## Computed electron affinity, mean nearest-neighbour distance and surface energy for films that contain lead

Below, 8 films that contain lead are listed together with their electron affinity, mean nearest-neighbour distance and surface energy. All values were computed in VASP 6.6.1 with PBEsol.

| crystal | crystal structure | film | electron affinity (eV) | mean nearest-neighbour distance (Å) | surface energy (J/m²) |
|---|---|---|---|---|---|
| GePb2C(11-20) | R3m | 8.1 Å | 3.8 | 2.2649 | −0.146 |
| PbCl2(010) | Pnma | 4.5 Å | 4.0 | 2.7736 | 0.088 |
| HgPbTeS(11-20) | R3m | 7.2 Å | 3.9 | 2.6431 | 0.205 |
| Pb2SeS(110) | P4/mmm | 12.0 Å | 3.5 | 2.8049 | 0.222 |
| PbF2(111) | fluorite | 10.2 Å | 2.4 | 2.4821 | 0.240 |
| PbSe(110) | rock salt | 8.6 Å | 3.7 | 2.8468 | 0.362 |
| Mg2Pb(111) | antifluorite | 4.0 Å | 3.5 | 2.9162 | 0.528 |
| Pb3Te2Se(10-10) | P-3m1 | 3.9 Å | 4.1 | 2.8987 | 0.540 |

The surface energy shows no systematic dependence on the electron affinity for these crystals. Pb3Te2Se(10-10) and PbF2(111) mark the two ends of the electron affinity range, at 4.1 eV and 2.4 eV respectively.